**Computed maximum zone-centre phonon frequency without LO shift, minimum optical phonon frequency, formation energy and mean nearest-neighbour distance for crystals of three elements**

The table reports maximum zone-centre phonon frequency without LO shift, minimum optical phonon frequency, formation energy and mean nearest-neighbour distance for 14 crystals of three elements. These values were not measured but calculated, with PET-OMAD-S+D3(BJ) in UPET 0.3.1.

```
crystal          max. phonon at Γ, no LO shift (cm⁻¹)  min. optical phonon at Γ (cm⁻¹)  formation energy (eV/atom)  mean nearest-neighbour distance (Å)
Hf2SN2 (P-3m1)                                  634.5                            120.7                       -1.99                                 2.22
Hf5GeN8 (Pm)                                    885.7                             70.3                       -1.37                                 1.99
Ti3Si3N8 (P-6)                                  966.1                            111.6                       -1.29                                 1.78
WMo2Si6 (C222)                                  429.8                            166.1                       -0.64                                 2.53
ZnCd3Se4 (P2_1)                                 221.8                             29.4                       -0.51                                 2.51
Al4GaP5 (Cm)                                    448.2                             90.9                       -0.48                                 2.34
MgSnN2 (R3m)                                    673.4                            120.4                       -0.43                                 2.03
GaCuSe2 (I-42d)                                 253.7                             54.9                       -0.39                                 2.37
BiSb3Se6 (R3m)                                  210.6                             27.7                       -0.28                                 2.82
GaIn2N3 (Imm2)                                  626.3                            100.0                       -0.24                                 2.01
As2Te2Se (R-3m)                                 213.0                             60.8                       -0.07                                 2.78
ZnGeAs2 (I-42d)                                 277.4                             63.0                       -0.07                                 2.41
Ge3Sn3N8 (P-6)                                  838.6                           -132.3                       -0.04                                 1.89
AlB5As6 (P-6m2)                                 745.6                           -337.9                        0.73                                 2.03
```

- Values of the formation energy range from -1.99 eV/atom for Hf2SN2 to 0.73 eV/atom for AlB5As6.
- Crystals with a higher minimum optical phonon frequency tend to have a lower formation energy.
- Counter to the trend, GaIn2N3 shows a formation energy of -0.24 eV/atom, which is higher than the -0.51 eV/atom found for ZnCd3Se4, even though GaIn2N3 has the higher minimum optical phonon frequency (100.0 cm⁻¹ against 29.4 cm⁻¹).
- Averaged over the 3 crystals that contain arsenic, the formation energy is 0.20 eV/atom. For the other crystals, the average is -0.70 eV/atom.

Where a negative frequency appears in the table, an imaginary mode is indicated, and the structure cannot be regarded as stable in this form.